**Computed values of gap between filled and empty levels and distance to the site's neighbours: tin-doped crystals that contain germanium**

The table lists gap between filled and empty levels and distance to the site's neighbours for 9 tin-doped crystals that contain germanium, calculated with r2SCAN in GPAW 26.7.0.

```json
[
  {"crystal": "SiGe", "crystal structure": "R-3m", "defect": "Sn-doped, cell of 32 atoms", "gap between filled and empty levels (eV)": 0.46, "mean distance to neighbours (Å)": 2.5481},
  {"crystal": "SiGe9", "crystal structure": "I-4", "defect": "Sn-doped, cell of 40 atoms", "gap between filled and empty levels (eV)": 0.48, "mean distance to neighbours (Å)": 2.5893},
  {"crystal": "Mg2Ge", "crystal structure": "antifluorite", "defect": "Sn-doped, cell of 24 atoms", "gap between filled and empty levels (eV)": 0.28, "mean distance to neighbours (Å)": 2.8425},
  {"crystal": "Si4Ge", "crystal structure": "R3m", "defect": "Sn-doped, cell of 30 atoms", "gap between filled and empty levels (eV)": 0.66, "mean distance to neighbours (Å)": 2.5351},
  {"crystal": "Si7Ge", "crystal structure": "P-43m", "defect": "Sn-doped, cell of 32 atoms", "gap between filled and empty levels (eV)": 0.56, "mean distance to neighbours (Å)": 2.5372},
  {"crystal": "Si6GeC5", "crystal structure": "P31m", "defect": "Sn-doped, cell of 36 atoms", "gap between filled and empty levels (eV)": 1.76, "mean distance to neighbours (Å)": 2.1827},
  {"crystal": "AlGeP", "crystal structure": "P3m1", "defect": "Sn-doped, cell of 24 atoms", "gap between filled and empty levels (eV)": 0.72, "mean distance to neighbours (Å)": 2.5641},
  {"crystal": "SiGe2", "crystal structure": "I-4m2", "defect": "Sn-doped, cell of 30 atoms", "gap between filled and empty levels (eV)": 0.71, "mean distance to neighbours (Å)": 2.5839},
  {"crystal": "SiGeO4", "crystal structure": "P-42_1m", "defect": "Sn-doped, cell of 24 atoms", "gap between filled and empty levels (eV)": 3.57, "mean distance to neighbours (Å)": 1.9930}
]
```

The largest distance to the site's neighbours in the table belongs to Sn-doped Mg2Ge (2.8425 Å), the smallest distance to the site's neighbours to Sn-doped SiGeO4 (1.9930 Å). Crystals with a larger gap between filled and empty levels tend to have a smaller distance to the site's neighbours. Against the trend, Sn-doped AlGeP, although its gap between filled and empty levels (0.72 eV) is larger than that of Sn-doped Si4Ge (0.66 eV), has a distance to the site's neighbours of 2.5641 Å, which is larger than the 2.5351 Å of Sn-doped Si4Ge.